The following table holds 6 single layers that contain oxygen together with their mean nearest-neighbour distance, band gap and net spin moment per atom, all calculated by me with r2SCAN in VASP.

| crystal | mean nearest-neighbour distance (Å) | band gap (eV) | net moment per atom (μB) |
|---|---|---|---|
| OsReO6 | 1.8164 | 0.00 | 0.15 |
| CuMoTeO6 | 1.8493 | 0.67 | 0.11 |
| MnBrO | 2.1483 | 0.00 | 1.33 |
| NiO | 1.9101 | 0.00 | 0.70 |
| CrClO | 2.0961 | 1.52 | 1.00 |
| FeClO | 2.1180 | 0.71 | 1.67 |

In this table MnBrO has the largest mean nearest-neighbour distance, 2.1483 Å, and OsReO6 the smallest, 1.8164 Å. In most cases, the crystal with the larger mean nearest-neighbour distance also has the larger net spin moment per atom. The tendency does not hold for CuMoTeO6 and OsReO6: although the mean nearest-neighbour distance of CuMoTeO6 (1.8493 Å) is larger than that of OsReO6 (1.8164 Å), the net spin moment per atom of CuMoTeO6 (0.11 μB) is smaller than that of OsReO6 (0.15 μB).